The table lists the volume per atom, density of states near the Fermi level and density of 9 crystals that contain phosphorus, calculated with optB88-vdW in CP2K.

<table>
<tr><th>crystal</th><th>structure</th><th>volume per atom (Å³)</th><th>DOS within 0.2 eV of the Fermi level (states/eV per atom)</th><th>density (g/cm³)</th></tr>
<tr><td>ScInPI</td><td>P4mm</td><td>30.73</td><td>0.1</td><td>4.29</td></tr>
<tr><td>PbP</td><td>P4/mmm</td><td>26.27</td><td>0.6</td><td>7.53</td></tr>
<tr><td>Al4Sb2PN</td><td>R3m</td><td>22.51</td><td>0.1</td><td>3.66</td></tr>
<tr><td>GaBSbP</td><td>R3m</td><td>19.52</td><td>0.4</td><td>4.96</td></tr>
<tr><td>Sc2AlP3</td><td>P-6m2</td><td>18.43</td><td>0.2</td><td>3.15</td></tr>
<tr><td>SrPd2P2</td><td>I4/mmm</td><td>18.14</td><td>0.4</td><td>6.63</td></tr>
<tr><td>TaP</td><td>rock salt</td><td>16.31</td><td>0.7</td><td>10.79</td></tr>
<tr><td>Fe3NiP4</td><td>Pm</td><td>11.78</td><td>0.4</td><td>6.17</td></tr>
<tr><td>BP</td><td>rock salt</td><td>10.34</td><td>0.4</td><td>3.36</td></tr>
</table>

With 10.79 g/cm³, TaP has the highest density in the table, while Sc2AlP3 has the lowest, 3.15 g/cm³. For most crystals in the table, a higher density of states near the Fermi level corresponds to a higher density. This does not hold for BP and ScInPI: BP has the higher density of states near the Fermi level of the two, 0.4 states/eV per atom compared with 0.1 states/eV per atom, while its density of 3.36 g/cm³ is lower than the 4.29 g/cm³ of ScInPI.